Computed Young's modulus, elastic constant C12 and elastic constant C33 of crystals of three elements

Calculations with PET-OMAD-S in UPET gave the Young's modulus, elastic constant C12 and elastic constant C33 of 16 crystals of three elements, which are listed in the table.

| crystal | Young's modulus (GPa) | C12 (GPa) | C33 (GPa) |
|---|---|---|---|
| TaRh2Ir (P4/mmm) | 427.49 | 200.6 | 459.5 |
| Hf2TaC3 (I4/mmm) | 422.20 | 203.1 | 592.7 |
| YSc4N5 (R-3m) | 368.14 | 93.8 | 407.7 |
| HfTi7S8 (P-6m2) | 255.83 | 69.2 | 329.9 |
| Hf2Zn3Rh3 (P4mm) | 165.60 | 118.3 | 194.6 |
| CuAgRu (I4mm) | 156.82 | 157.7 | 203.0 |
| Hf4ZnSi (I422) | 151.36 | 78.0 | 173.4 |
| Al4Sb3As (P3m1) | 74.20 | 38.8 | 113.5 |
| CsYSe2 (R-3m) | 58.34 | 18.7 | 74.3 |
| MgHfBi2 (R-3m) | 57.61 | 33.0 | 79.4 |
| KMgP (P4/nmm) | 49.72 | 9.6 | 44.5 |
| Ca5Br8Cl2 (P4/n) | 41.34 | 24.1 | 49.0 |
| NaAg4Sb2 (R-3m) | 36.81 | 58.2 | 42.2 |
| Pd2BiAs (P-6m2) | 33.78 | 112.9 | 133.5 |
| HgBiAs (R3m) | 25.86 | 23.8 | 31.3 |
| K5Ca2Bi3 (I4/mmm) | 24.25 | 11.1 | 25.7 |

Where the elastic constant C33 was higher, the Young's modulus was mostly higher too. Not every pair followed it. Pd2BiAs had a higher elastic constant C33 than CsYSe2 (133.5 GPa against 74.3 GPa), but a Young's modulus of 33.78 GPa, which was lower than the 58.34 GPa of CsYSe2. The 4 crystals that contain bismuth had a mean Young's modulus of 35.38 GPa, the others one of 183.99 GPa.